Calculated maximum shift of a host atom and defect formation energy of point defects in crystals that contain barium

The table lists the maximum shift of a host atom and defect formation energy of 9 point defects in crystals that contain barium, calculated with PET-OMat-S in UPET.

```
crystal     crystal structure                                             defect  max. shift of a host atom (Å)  defect formation energy (eV)
Ba2ZrHfO6               Fm-3m                       Hf vacancy, cell of 39 atoms                           0.12                          16.1
BaZrO3       cubic perovskite                  Zr interstitial, cell of 41 atoms                           0.55                           6.7
BaZrS3                   Pnma                       Zr vacancy, cell of 39 atoms                           1.86                           6.7
BaMn2As2               I4/mmm                       As vacancy, cell of 24 atoms                           0.08                           3.0
BaTi2As2O              P4/mmm                       As vacancy, cell of 23 atoms                           0.13                           2.5
BaPtSb                  P-6m2                       Sb vacancy, cell of 23 atoms                           0.26                           2.4
Ba3ZrSn2O9             P4/mmm  Zr-on-Ba antisite (site 1 of 2), cell of 30 atoms                           1.12                           1.5
AcBa3                P6_3/mmc                       Ac vacancy, cell of 23 atoms                           0.05                           0.6
BaAgBi               P6_3/mmc                   H interstitial, cell of 25 atoms                           0.39                           0.3
```

Sorting by the defect formation energy gives no recognizable order in the maximum shift of a host atom. Averaged over the 4 crystals that contain zirconium, the defect formation energy is 7.8 eV. Averaged over the others, it is 1.8 eV. Defect energies are for neutral defects and for atoms exchanged with the pure elements.